Crystals that contain carbon and their formation energy and elastic constant C12

So far, 15 crystals that contain carbon have been calculated with r2SCAN in the unnamed code, and their formation energy and elastic constant C12 are listed in the table.

| crystal | structure | formation energy (eV/atom) | C12 (GPa) |
|---|---|---|---|
| TaC | rock salt | -0.7384 | 138.8 |
| TaNb2VC4 | I-4m2 | -0.6424 | 136.9 |
| NbAlC2 | P3m1 | -0.1350 | 190.0 |
| TaVC | P3m1 | -0.6136 | 154.6 |
| HfNbC2 | P-6m2 | -0.2729 | 129.1 |
| GePb4C3 | P-43m | 1.2261 | 53.6 |
| Ta2VMoC2 | P3m1 | -0.5347 | 158.7 |
| Si3SnC4 | P-43m | 0.0092 | 126.4 |
| CrMoC2 | P4/mmm | 0.0386 | 214.3 |
| W2MoC3 | P-6m2 | -0.2265 | 240.2 |
| Al2GeC | P6_3/mmc | -0.0564 | 95.5 |
| Mo2AlC | P-6m2 | -0.1120 | 191.5 |
| MgSn3C4N8 | R-3m | -0.0052 | 41.7 |
| HfTa3Al2C2 | P3m1 | -0.6709 | 110.9 |
| Ta2NbC3 | P-3m1 | -0.7288 | 168.6 |

Here, elastic constant C12 seems unrelated to formation energy. On average, the formation energy comes to -0.6548 eV/atom for the 6 crystals that contain tantalum, against 0.0518 eV/atom for the rest. For formation energy, the range runs from -0.7384 eV/atom for TaC up to 1.2261 eV/atom for GePb4C3.